Comparing density, mean nearest-neighbour distance and band gap across crystals that contain sodium

This table covers 19 crystals that contain sodium. For each one it gives the density, mean nearest-neighbour distance and band gap. We calculated these with AM05, using VASP.

```json
[
  {"crystal": "NaHO (P2_1/m)", "density (g/cm³)": 2.03, "mean nearest-neighbour distance (Å)": 1.424, "band gap (eV)": 2.998},
  {"crystal": "NaLiVBiO6 (R3)", "density (g/cm³)": 5.12, "mean nearest-neighbour distance (Å)": 1.938, "band gap (eV)": 1.289},
  {"crystal": "Na2VBiO6 (R3)", "density (g/cm³)": 5.10, "mean nearest-neighbour distance (Å)": 2.001, "band gap (eV)": 1.123},
  {"crystal": "NaLiSO (P3m1)", "density (g/cm³)": 1.92, "mean nearest-neighbour distance (Å)": 2.018, "band gap (eV)": 0.311},
  {"crystal": "BaNaZrBiO6 (F-43m)", "density (g/cm³)": 6.42, "mean nearest-neighbour distance (Å)": 2.247, "band gap (eV)": 1.398},
  {"crystal": "K2NaBiF6 (P4/mmm)", "density (g/cm³)": 3.65, "mean nearest-neighbour distance (Å)": 2.347, "band gap (eV)": 3.371},
  {"crystal": "Rb2NaBiF6 (P4/mmm)", "density (g/cm³)": 4.32, "mean nearest-neighbour distance (Å)": 2.371, "band gap (eV)": 3.343},
  {"crystal": "NaVS2 (P-3m1)", "density (g/cm³)": 3.24, "mean nearest-neighbour distance (Å)": 2.529, "band gap (eV)": 0.000},
  {"crystal": "Na2ClF (P4/mmm)", "density (g/cm³)": 2.25, "mean nearest-neighbour distance (Å)": 2.634, "band gap (eV)": 5.223},
  {"crystal": "NaCuCl2 (P4/mmm)", "density (g/cm³)": 3.51, "mean nearest-neighbour distance (Å)": 2.639, "band gap (eV)": 0.288},
  {"crystal": "NaLi2AgSe2 (P-4m2)", "density (g/cm³)": 4.01, "mean nearest-neighbour distance (Å)": 2.717, "band gap (eV)": 1.262},
  {"crystal": "NaLiSe (half-Heusler)", "density (g/cm³)": 2.67, "mean nearest-neighbour distance (Å)": 2.800, "band gap (eV)": 2.570},
  {"crystal": "NaBr (P6_3/mmc)", "density (g/cm³)": 2.59, "mean nearest-neighbour distance (Å)": 2.916, "band gap (eV)": 4.101},
  {"crystal": "NaBr (rock salt)", "density (g/cm³)": 3.16, "mean nearest-neighbour distance (Å)": 3.000, "band gap (eV)": 4.143},
  {"crystal": "NaBr (NiAs type)", "density (g/cm³)": 3.08, "mean nearest-neighbour distance (Å)": 3.033, "band gap (eV)": 3.592},
  {"crystal": "NaBiTe2 (P4/mmm)", "density (g/cm³)": 6.48, "mean nearest-neighbour distance (Å)": 3.087, "band gap (eV)": 0.000},
  {"crystal": "NaLi7 (Im-3m)", "density (g/cm³)": 0.65, "mean nearest-neighbour distance (Å)": 3.092, "band gap (eV)": 0.000},
  {"crystal": "NaBr (CsCl type)", "density (g/cm³)": 3.37, "mean nearest-neighbour distance (Å)": 3.205, "band gap (eV)": 3.008},
  {"crystal": "KNa2Sb (Heusler)", "density (g/cm³)": 2.95, "mean nearest-neighbour distance (Å)": 3.355, "band gap (eV)": 0.699}
]
```

The largest mean nearest-neighbour distance belongs to KNa2Sb, with 3.355 Å. The smallest mean nearest-neighbour distance belongs to NaHO, with 1.424 Å. We see no clear link between the density and the mean nearest-neighbour distance here. A similar density does not mean a similar mean nearest-neighbour distance. BaNaZrBiO6 and NaBiTe2 have 6.42 g/cm³ and 6.48 g/cm³ for density. For mean nearest-neighbour distance they have 2.247 Å and 3.087 Å.

Band gaps from AM05 are usually smaller than measured ones.